# Effective electron mass and minimum direct gap of crystals of space group R32

Calculated effective electron mass and minimum direct gap for 8 crystals of space group R32. Method LDA, program CP2K 2026.2. Relaxation was done separately, with PBEsol. Note on mean atomic mass: derived from the formula only.

| crystal | electron mass (mₑ) | minimum direct gap (eV) | mean atomic mass (u) |
|---|---|---|---|
| ScGaO3 | 0.45 | 3.83 | 32.5 |
| YAlO3 | 0.49 | 4.19 | 32.8 |
| AlInO3 | 0.26 | 2.74 | 38.0 |
| LaScO3 | 0.84 | 3.94 | 46.4 |
| GaInO3 | 0.17 | 1.71 | 46.5 |
| La3AlO6 | 0.50 | 3.55 | 54.0 |
| Zr2CdHgS6 | 0.38 | 1.07 | 68.8 |
| Al7Te10 | 0.78 | 1.36 | 86.2 |

Where the mean atomic mass is higher, the minimum direct gap is mostly smaller. Exception: YAlO3 has the higher mean atomic mass (32.8 u vs 32.5 u for ScGaO3), but its minimum direct gap is larger (4.19 eV vs 3.83 eV). Pair LaScO3/GaInO3. Mean atomic mass: 46.4 u/46.5 u, nearly equal. Minimum direct gap: 3.94 eV/1.71 eV, clearly apart. YAlO3 has the largest minimum direct gap in the table, 4.19 eV. Zr2CdHgS6 has the smallest, 1.07 eV.